The following data cover 9 crystals that contain gallium. For each, the table gives the minimum optical phonon frequency, density of states near the Fermi level and maximum zone-centre phonon frequency without LO shift, calculated with PBE in the unnamed code.

```json
[
  {"crystal": "Ga2CO", "structure": "P3m1", "min. optical phonon at Γ (cm⁻¹)": 113, "DOS within 0.2 eV of the Fermi level (states/eV per atom)": 0.130, "max. phonon at Γ, no LO shift (cm⁻¹)": 636.94},
  {"crystal": "Ga2CO", "structure": "R3m", "min. optical phonon at Γ (cm⁻¹)": 112, "DOS within 0.2 eV of the Fermi level (states/eV per atom)": 0.129, "max. phonon at Γ, no LO shift (cm⁻¹)": 645.01},
  {"crystal": "Ga2SbN", "structure": "R3m", "min. optical phonon at Γ (cm⁻¹)": 59, "DOS within 0.2 eV of the Fermi level (states/eV per atom)": 0.310, "max. phonon at Γ, no LO shift (cm⁻¹)": 514.52},
  {"crystal": "GaBSb2", "structure": "C2/m", "min. optical phonon at Γ (cm⁻¹)": 59, "DOS within 0.2 eV of the Fermi level (states/eV per atom)": 0.413, "max. phonon at Γ, no LO shift (cm⁻¹)": 264.98},
  {"crystal": "GaCuO2", "structure": "P3m1", "min. optical phonon at Γ (cm⁻¹)": 58, "DOS within 0.2 eV of the Fermi level (states/eV per atom)": 0.410, "max. phonon at Γ, no LO shift (cm⁻¹)": 545.73},
  {"crystal": "Ga3As2N", "structure": "P3m1", "min. optical phonon at Γ (cm⁻¹)": 54, "DOS within 0.2 eV of the Fermi level (states/eV per atom)": 0.102, "max. phonon at Γ, no LO shift (cm⁻¹)": 546.84},
  {"crystal": "SrZrGa2Ag2", "structure": "Imm2", "min. optical phonon at Γ (cm⁻¹)": 53, "DOS within 0.2 eV of the Fermi level (states/eV per atom)": 0.691, "max. phonon at Γ, no LO shift (cm⁻¹)": 189.52},
  {"crystal": "GaInSb2", "structure": "C2/m", "min. optical phonon at Γ (cm⁻¹)": 19, "DOS within 0.2 eV of the Fermi level (states/eV per atom)": 0.416, "max. phonon at Γ, no LO shift (cm⁻¹)": 131.04},
  {"crystal": "GaAgTeSe", "structure": "P4/mmm", "min. optical phonon at Γ (cm⁻¹)": -73, "DOS within 0.2 eV of the Fermi level (states/eV per atom)": 0.444, "max. phonon at Γ, no LO shift (cm⁻¹)": 148.59}
]
```

The highest density of states near the Fermi level in the table belongs to SrZrGa2Ag2 (0.691 states/eV per atom). The lowest density of states near the Fermi level belongs to Ga3As2N (0.102 states/eV per atom). Broadly, the density of states near the Fermi level moves against the maximum zone-centre phonon frequency without LO shift: a higher maximum zone-centre phonon frequency without LO shift mostly goes with a lower density of states near the Fermi level. SrZrGa2Ag2 and GaInSb2 show an exception. The maximum zone-centre phonon frequency without LO shift is higher for SrZrGa2Ag2 (189.52 cm⁻¹, against 131.04 cm⁻¹ for GaInSb2), yet the density of states near the Fermi level of SrZrGa2Ag2 is higher: 0.691 states/eV per atom against 0.416 states/eV per atom. Although the maximum zone-centre phonon frequency without LO shift of GaCuO2 (545.73 cm⁻¹) is close to that of Ga3As2N (546.84 cm⁻¹), their densities of states near the Fermi level are well apart, at 0.410 states/eV per atom and 0.102 states/eV per atom. A mean density of states near the Fermi level of 0.223 states/eV per atom is found for the 3 crystals that contain oxygen, against 0.396 states/eV per atom for all other crystals in the table. The frequencies in this table follow the common convention that imaginary values are printed with a minus sign. Whenever one appears, the structure it belongs to is not stable in this form.